Crystals of space group C2, calculated formation energy and mean nearest-neighbour distance

The following formation energy and mean nearest-neighbour distance of 9 crystals of space group C2 come from calculations I ran in SIESTA 5.4.2 with vdW-DF-C09. Note on the table: the mean atomic mass is taken from the formula and is not a calculated quantity.

| crystal | formation energy (eV/atom) | mean nearest-neighbour distance (Å) | mean atomic mass (u) |
|---|---|---|---|
| ZnGe2SnO7 | −1.65 | 1.831 | 40 |
| Mg10GeBi | −0.05 | 3.088 | 44 |
| CdGe2SnO7 | −1.61 | 1.848 | 44 |
| Al2Cu2SeS3 | −0.88 | 2.297 | 45 |
| Ga2Cu2SeS3 | −0.65 | 2.303 | 55 |
| TiNiP2Se6 | −0.32 | 2.293 | 64 |
| In2Cu2SeS3 | −0.56 | 2.361 | 66 |
| NiGeP2Se6 | −0.10 | 2.338 | 67 |
| NiSnP2Se6 | −0.13 | 2.361 | 71 |

On the whole, the mean nearest-neighbour distance rises with the formation energy, though not for every pair. TiNiP2Se6 goes against this. Its formation energy is higher than that of Ga2Cu2SeS3 (−0.32 eV/atom against −0.65 eV/atom), yet its mean nearest-neighbour distance is smaller (2.293 Å against 2.303 Å). Averaged over the 3 crystals that contain nickel, the formation energy is −0.18 eV/atom. For the rest it is −0.90 eV/atom. The series Al2Cu2SeS3 −0.88 eV/atom, Ga2Cu2SeS3 −0.65 eV/atom, In2Cu2SeS3 −0.56 eV/atom changes only one element, down the group, and the formation energy increases each time.